The density, maximum zone-centre phonon frequency without LO shift and longitudinal speed of sound of crystals of space group C2/m that contain nitrogen

For 12 crystals of space group C2/m that contain nitrogen we list here the density, maximum zone-centre phonon frequency without LO shift and longitudinal speed of sound, which were obtained from calculations with PET-OMat-S, carried out in UPET 0.3.1.

<table>
<tr><th>crystal</th><th>density (g/cm³)</th><th>max. phonon at Γ, no LO shift (cm⁻¹)</th><th>longitudinal speed of sound (km/s)</th></tr>
<tr><td>Ti5Al3N8</td><td>4.86</td><td>675.58</td><td>9.924</td></tr>
<tr><td>HfTi2N3</td><td>8.43</td><td>601.50</td><td>7.260</td></tr>
<tr><td>Zr2HfCrN4</td><td>8.65</td><td>570.11</td><td>6.812</td></tr>
<tr><td>Hf4CN3</td><td>13.40</td><td>616.58</td><td>5.801</td></tr>
<tr><td>ZrMo3N4</td><td>8.40</td><td>612.29</td><td>6.835</td></tr>
<tr><td>Y3Sc4N7</td><td>5.00</td><td>599.62</td><td>8.274</td></tr>
<tr><td>ScInN2</td><td>6.34</td><td>558.81</td><td>7.068</td></tr>
<tr><td>Nb4AlN5</td><td>7.38</td><td>636.37</td><td>7.530</td></tr>
<tr><td>Sc4GaN5</td><td>4.72</td><td>602.92</td><td>8.687</td></tr>
<tr><td>AlIn4N5</td><td>7.59</td><td>563.66</td><td>6.217</td></tr>
<tr><td>Ti5MoN6</td><td>5.99</td><td>576.41</td><td>8.744</td></tr>
<tr><td>ZrHf3Ti2N6</td><td>10.02</td><td>554.66</td><td>6.600</td></tr>
</table>

The longitudinal speeds of sound range from 5.801 km/s for Hf4CN3 up to 9.924 km/s for Ti5Al3N8. The longitudinal speed of sound broadly moves against the density, so that crystals whose density is higher tend to have a longitudinal speed of sound that is lower. Compare HfTi2N3 and AlIn4N5. Although the density of HfTi2N3 is higher (8.43 g/cm³ against 7.59 g/cm³), its longitudinal speed of sound (7.260 km/s) is higher than the 6.217 km/s of AlIn4N5. Averaged over the 4 crystals that contain hafnium, the longitudinal speed of sound comes to 6.618 km/s, compared with 7.910 km/s for the remainder.